# Effective hole mass, effective electron mass and band gap of crystals that contain tellurium

This screening covered 7 crystals that contain tellurium. Their effective hole mass, effective electron mass and band gap were computed with LDA in GPAW and are collected in the table. The structures were not relaxed with the method used for these calculations. They come from an earlier relaxation with PBEsol. Whether all of these crystals can be made is not something calculations of this kind can answer. Some of them exist only on paper.

```
crystal     structure  hole mass (mₑ)  electron mass (mₑ)  band gap (eV)
Cd6TeSe3S2       P31m           0.192               0.061            0.6
RbInTe2        I4/mcm           0.675               0.274            0.9
Mg2ZnCdTe4         Cm           0.330               0.120            1.3
LiAlCd2Te4      I-42m           0.290               0.132            1.4
Mg3CdTe4           Cm           0.344               0.142            1.6
Cs2TeCl6        Fm-3m           2.020               0.584            2.5
Al6TeO12          R-3           1.112               0.572            3.4
```

Crystals with a larger effective electron mass tend to have a larger effective hole mass as well, though not without exceptions. Compare LiAlCd2Te4 and Mg2ZnCdTe4. The effective electron mass of LiAlCd2Te4 (0.132 mₑ) is larger than that of Mg2ZnCdTe4 (0.120 mₑ), but the effective hole mass of LiAlCd2Te4 (0.290 mₑ) is smaller than that of Mg2ZnCdTe4 (0.330 mₑ).

The 4 crystals that contain cadmium have a mean effective hole mass of 0.289 mₑ, compared with 1.269 mₑ for the rest. Of all the crystals in the table, Cs2TeCl6 has the largest effective hole mass (2.020 mₑ) and Cd6TeSe3S2 has the smallest effective hole mass (0.192 mₑ).